## Crystals that contain tellurium: calculated formation energy and band gap

The table below lists the formation energy and band gap of 7 crystals that contain tellurium, as calculated with PBE in Quantum ESPRESSO. The mean atomic mass is not a calculated result. It follows directly from the chemical formula. With PBE, the calculated band gaps tend to be smaller than the measured values.

```
crystal             formation energy (eV/atom)  band gap (eV)  mean atomic mass (u)
Ca2TeSe (R-3m)                         -1.8233            1.5                    72
Ba6SiTeN2 (P-6m2)                      -0.6936            0.2                   101
CdPb4Te4Se (R3m)                       -0.4094            0.7                   153
Cd5HgTe6 (C2/m)                        -0.2439            0.0                   127
Zn4TeS3 (Cm)                           -0.6657            0.8                    61
InAuTe2 (R3m)                          -0.1995            0.0                   142
Mn2InCuTe4 (I-42m)                     -0.2076            0.8                   100
```

In general, a higher mean atomic mass goes along with a smaller band gap in these crystals, with some exceptions. Not every pair fits the tendency. The mean atomic mass of CdPb4Te4Se (153 u) is higher than that of Cd5HgTe6 (127 u), but the band gap of CdPb4Te4Se, 0.7 eV, is larger than the 0.0 eV found for Cd5HgTe6.